We report here the volume per atom and band gap of 8 crystals of space group P-4m2 that contain nitrogen. Each value comes from a PBE calculation run in Quantum ESPRESSO.

| crystal | volume per atom (Å³) | band gap (eV) |
|---|---|---|
| ScAlGa2N4 | 12.18 | 2.14 |
| NaCuMoN2 | 14.71 | 0.00 |
| ScInN2 | 15.32 | 1.22 |
| RbMnCuN2 | 16.67 | 0.00 |
| RbAlCuN2 | 17.17 | 0.00 |
| RbGaCuN2 | 17.93 | 0.00 |
| RbScCuN2 | 18.99 | 0.00 |
| RbInCuN2 | 20.38 | 0.00 |

Among these crystals, RbInCuN2 has the largest volume per atom (20.38 Å³), while ScAlGa2N4 has the smallest (12.18 Å³). There is a general tendency for the volume per atom to be smaller in crystals whose band gap is larger.

An exception is found in ScInN2 and NaCuMoN2. The band gap is 1.22 eV for ScInN2 and 0.00 eV for NaCuMoN2, so ScInN2 has the larger band gap, while its volume per atom, 15.32 Å³, is larger than that of NaCuMoN2, 14.71 Å³. If the table is split into the 5 crystals that contain rubidium and the remainder, the mean volume per atom is 18.23 Å³ in the first group and 14.07 Å³ in the second. Each step down the group in the series RbAlCuN2 17.17 Å³, RbGaCuN2 17.93 Å³, RbInCuN2 20.38 Å³ brings a higher value of the volume per atom.

As is usual for PBE, the calculated band gaps are likely smaller than measured ones.